Comparison of crystals that contain arsenic by mean nearest-neighbour distance and density

The table lists the mean nearest-neighbour distance and density of 17 crystals that contain arsenic, calculated with PBEsol in VASP. The column of mean atomic mass is fixed by the composition and does not depend on the calculations.

```
crystal       structure  mean atomic mass (u)  mean nearest-neighbour distance (Å)  density (g/cm³)
KAsO2              Pbcm                  36.5                                 1.98            3.384
GaFeAs2O6            R3                  37.1                                 1.85            4.845
Al2Ga2AsPN2          P1                  40.9                                 2.05            4.313
CuAsN2            I-42d                  41.6                                 1.89            6.220
AlInAsN             R3m                  57.7                                 2.14            5.194
AlGa2BAs4          P3m1                  59.6                                 2.31            4.842
Ca2Y2As2C         P-6m2                  60.0                                 2.66            3.955
Mg2Ge2SbAs2P         C2                  62.1                                 2.45            4.064
Ga6As4PN           Pmm2                  63.6                                 2.26            5.272
V3As2Se3          P-62m                  67.4                                 2.48            6.554
GaInAsP            P3m1                  72.6                                 2.43            5.020
Hf2Ni8As3P         Amm2                  77.3                                 2.34           10.187
Al2Ga3Sb3As2       Imm2                  77.8                                 2.52            4.905
In8Sb4AsP3         P3m1                  98.3                                 2.63            5.405
In4B4Bi5As3        Pmm2                 110.8                                 2.39            7.351
CuHg4As3          P-6m2                 136.3                                 2.74           10.245
Bi4Sb3As            R3m                 159.5                                 2.92            8.455
```

Among these crystals, the mean nearest-neighbour distance is largest for Bi4Sb3As (2.92 Å) and smallest for GaFeAs2O6 (1.85 Å). Ordered by mean nearest-neighbour distance, the crystals fall roughly into the same order of mean atomic mass. The trend does not hold for Ca2Y2As2C relative to In4B4Bi5As3. The mean nearest-neighbour distance is larger for Ca2Y2As2C (2.66 Å) than for In4B4Bi5As3 (2.39 Å), while the mean atomic mass is lower for Ca2Y2As2C (60.0 u) than for In4B4Bi5As3 (110.8 u).